For this exercise, the lattice parameters a of 17 crystals of space group P3m1 that contain nitrogen were calculated with CHGNet 0.3.0, using the chgnet package, and collected in the table below. The mean atomic mass needed no calculation of the kind described above, since it followed from the formula alone.

```
crystal     a (Å)  mean atomic mass (u)
Hf5NbC3N3   3.231                    89
GaIn3N4     3.484                    59
ZnSnN2      3.405                    53
ScGaIn2N4   3.463                    50
Al2In2P3N   3.850                    49
AlGaIn2N4   3.361                    48
Y2AlInN4    3.573                    47
InAlN2      3.342                    42
ZnGeN2      3.217                    42
Al2Ga4P3N3  3.449                    39
GaAlN2      3.175                    31
ZnSiN2      3.067                    30
YAl7N8      3.210                    24
Al7GaN8     3.140                    23
ScAl7N8     3.164                    22
Al3BN4      3.014                    18
Al2BN3      2.956                    18
```

- Of all entries, Al2In2P3N had the largest lattice parameter a (3.850 Å) and Al2BN3 the smallest lattice parameter a (2.956 Å).
- The table showed a tendency for the lattice parameter a to be larger in crystals whose mean atomic mass was higher.
- One exception was Hf5NbC3N3. Its mean atomic mass of 89 u was higher than the 47 u of Y2AlInN4, but its lattice parameter a of 3.231 Å was smaller than the 3.573 Å of Y2AlInN4.
- Along the series ZnSiN2 3.067 Å, ZnGeN2 3.217 Å, ZnSnN2 3.405 Å, where one element moved down its group, the lattice parameter a grew steadily.

Calculations of this kind did not show whether all of these crystals can be made, and some of them exist only on paper.